**Calculated electron affinity and band gap of films that contain sulfur**

The following values are calculated, not measured: electron affinity and band gap for 6 films that contain sulfur, obtained with PBEsol+D3 in GPAW. The crystal structures had been relaxed with r2SCAN before these calculations.

| crystal | crystal structure | film | electron affinity (eV) | band gap (eV) |
|---|---|---|---|---|
| BeS(10-10) | wurtzite | 11.8 Å | 1.54 | 4.73 |
| BaCSNCl(010) | P2_1/m | 9.3 Å | 1.72 | 4.01 |
| MgBeHgS3(11-20) | P3m1 | 7.7 Å | 3.91 | 1.94 |
| Cd5SeS4(100) | Imm2 | 6.2 Å | 4.17 | 1.71 |
| ZnHgTeS(11-20) | P3m1 | 8.6 Å | 4.37 | 1.21 |
| GaInS3(11-20) | R3c | 9.5 Å | 5.29 | 1.03 |

Sorting the crystals by band gap gives exactly the reverse of the order by electron affinity, with no exceptions.